Crystals of space group P-3m1: minimum optical phonon frequency, elastic constant C11 and elastic constant C13

The following table gathers calculated minimum optical phonon frequency, elastic constant C11 and elastic constant C13 for 10 crystals of space group P-3m1. The calculations were performed in SevenNet at the SevenNet-0 level.

```
crystal,min. optical phonon at Γ (cm⁻¹),C11 (GPa),C13 (GPa)
Hf2VCN2,91.74,367,246.2
Ti2VCN2,104.96,417,232.7
Zr2VCN2,61.67,344,229.8
Nb4BCO2,20.95,361,226.6
HfTi2N3,119.39,428,225.2
LaLuAl2O6,85.01,196,146.3
ScAl2InO6,107.13,279,135.9
TaAl4C4,54.24,310,91.6
NiAgSn2,95.50,116,70.7
Ca2PbF6,67.35,101,55.1
```

A higher elastic constant C13 tends to accompany a higher elastic constant C11 in this table. Compare Hf2VCN2 with HfTi2N3. With 246.2 GPa against 225.2 GPa, Hf2VCN2 has a higher elastic constant C13, yet its elastic constant C11 of 367 GPa is lower than the 428 GPa of HfTi2N3.

Likewise, LaLuAl2O6 has a higher elastic constant C13 than TaAl4C4 (146.3 GPa and 91.6 GPa respectively), but the elastic constant C11 of LaLuAl2O6, at 196 GPa, is lower than that of TaAl4C4, at 310 GPa. The elastic constant C11 is highest for HfTi2N3, with 428 GPa, and lowest for Ca2PbF6, with 101 GPa.